### Calculated entropy at 298 K, Grüneisen parameter, minimum optical phonon frequency and shear modulus of crystals of two elements

I calculated entropy at 298 K, Grüneisen parameter, minimum optical phonon frequency and shear modulus for 6 crystals of two elements with r2SCAN, using VASP. The results are collected in the table below.

| crystal | structure | entropy at 298 K (J/(K·mol of atoms)) | Grüneisen parameter at 300 K | min. optical phonon at Γ (cm⁻¹) | shear modulus (GPa) |
|---|---|---|---|---|---|
| V2Sn | I4/mmm | 28 | 1.7 | 183 | 77.3 |
| CoSi | C2/m | 21 | 1.8 | 207 | 114.8 |
| CaSi2 | P4_332 | 28 | 1.3 | 74 | 26.1 |
| CaCl2 | fluorite | 35 | 2.1 | 161 | 14.9 |
| Al2O3 | C2/m | 11 | 0.9 | 201 | 115.4 |
| TiN | P6_3/mmc | 15 | 1.3 | 274 | 105.7 |

The highest minimum optical phonon frequency in the table belongs to TiN (274 cm⁻¹), the lowest to CaSi2 (74 cm⁻¹). Crystals with a higher entropy at 298 K mostly have a lower minimum optical phonon frequency. An exception is CoSi: its entropy at 298 K (21 J/(K·mol of atoms)) is higher than that of Al2O3 (11 J/(K·mol of atoms)), yet its minimum optical phonon frequency (207 cm⁻¹) is higher than that of Al2O3 (201 cm⁻¹).